## Table of maximum atomic spin moment and mean nearest-neighbour distance for crystals of three elements

GPAW 26.7.0 was used with PBE to calculate maximum atomic spin moment and mean nearest-neighbour distance. The calculations cover 9 crystals of three elements. The table below gives the results. The mean atomic mass is fixed by the composition. The calculations play no part in it.

| crystal | max. spin moment of an atom (μB) | mean atomic mass (u) | mean nearest-neighbour distance (Å) |
|---|---|---|---|
| CaCo4O8 (R-3m) | 0.4 | 31.1 | 1.936 |
| TiTaO4 (P-4m2) | 0.6 | 48.8 | 1.984 |
| AlCo4Si (P-6m2) | 0.8 | 48.5 | 2.339 |
| VMnB4 (Pmmm) | 1.7 | 24.9 | 1.904 |
| LaMnSi2 (Cmcm) | 1.9 | 62.5 | 2.567 |
| GaFe6Sn (P-6m2) | 2.2 | 65.4 | 2.534 |
| Fe3RhN (Pm-3m) | 2.6 | 56.9 | 2.087 |
| BaCrO2 (P4/mmm) | 2.8 | 55.3 | 2.197 |
| Mn2TeS (P-6m2) | 3.8 | 67.4 | 2.639 |

In this table, a larger maximum atomic spin moment tends to go with a higher mean atomic mass. The tendency has exceptions. VMnB4 and TiTaO4 are an example of an exception. Although the maximum atomic spin moment of VMnB4 is larger, at 1.7 μB against 0.6 μB, its mean atomic mass is lower, at 24.9 u against 48.8 u. The maximum atomic spin moment is largest for Mn2TeS (3.8 μB) and smallest for CaCo4O8 (0.4 μB).